Properties of sodium vacancies: outward shift of the neighbours, maximum atomic spin moment, defect formation energy and maximum shift of a host atom

The table lists the outward shift of the neighbours, maximum atomic spin moment, defect formation energy and maximum shift of a host atom of 7 sodium vacancies, as calculated with PBEsol in Quantum ESPRESSO.

```
crystal	crystal structure	defect	mean outward shift of neighbours (Å)	max. spin moment of an atom (μB)	defect formation energy (eV)	max. shift of a host atom (Å)
NaFeO2	C2/m	Na vacancy, cell of 31 atoms	0.125	3.510	1.6	0.2
NaVO2	R-3m	Na vacancy, +1.5% biaxial strain in the (001) plane, cell of 35 atoms	0.069	1.448	0.5	0.1
Na3ClO	Pm-3m	Na vacancy, cell of 34 atoms	0.072	0.312	2.7	0.4
Na4LiF5	R-3m	Na vacancy (site 1 of 2), cell of 29 atoms	0.138	0.140	6.2	0.1
Na2SiO3	Cmc2_1	Na vacancy, cell of 35 atoms	0.148	0.121	4.3	0.2
Na4SiO4	P-1	Na vacancy (site 1 of 4), cell of 35 atoms	0.106	0.108	3.6	0.2
NaBH4	P4_2/nmc	Na vacancy, cell of 23 atoms	0.050	0.061	4.3	0.8
```

The Na vacancy in NaFeO2 shows the largest maximum atomic spin moment of the table and the Na vacancy in NaBH4 the smallest. Crystals with a larger maximum atomic spin moment mostly have a lower defect formation energy. An exception is seen for the Na vacancy in Na4LiF5 and the Na vacancy in Na4SiO4: the Na vacancy in Na4LiF5 has the larger maximum atomic spin moment of the two (0.140 μB against 0.108 μB), yet its defect formation energy is higher (6.2 eV against 3.6 eV).